Values: distance to the site's neighbours and change in volume per atom of 10 point defects in crystals that contain zirconium, obtained from rev-vdW-DF2 calculations run in Quantum ESPRESSO 7.5.

| crystal | crystal structure | defect | mean distance to neighbours (Å) | change in volume (%) |
|---|---|---|---|---|
| ZrHf2TiSe8 | P-3m1 | 12.5% Bi | 3.161 | 1.86 |
| ZrSe3 | P2_1/m | 25% La | 3.019 | 6.22 |
| Zr2Te3Se | P3m1 | 8.33% I, −0.5% biaxial strain in the (0001) plane | 2.991 | 1.49 |
| ZrWTe3Se | P3m1 | Sb-doped, cell of 24 atoms | 2.960 | 1.24 |
| ZrHfS4 | P-3m1 | I-doped, cell of 24 atoms | 2.958 | 3.39 |
| ZrTi2Se3S3 | P3m1 | 16.7% As | 2.672 | -1.52 |
| ZrMoTe4 | P-6m2 | 6.25% Br | 2.655 | -0.61 |
| ZrSe2 | CdI2 type | Cu-doped, cell of 27 atoms | 2.618 | -1.66 |
| ZrTiSeS3 | P3m1 | Lu-doped, cell of 24 atoms | 2.607 | 0.00 |
| ZrCl3 | P6_3/mcm | 25% Hf, +1.6% biaxial strain in the (0001) plane | 2.510 | -0.52 |

Crystals with a larger distance to the site's neighbours mostly have a larger change in volume per atom as well. The trend fails for ZrTi2Se3S3 with 16.7% As against Lu-doped ZrTiSeS3. With the larger distance to the site's neighbours (2.672 Å against 2.607 Å), ZrTi2Se3S3 with 16.7% As has the smaller change in volume per atom (-1.52 % against 0.00 %). Of all entries, ZrHf2TiSe8 with 12.5% Bi has the largest distance to the site's neighbours, at 3.161 Å, while ZrCl3 with 25% Hf has the smallest, at 2.510 Å.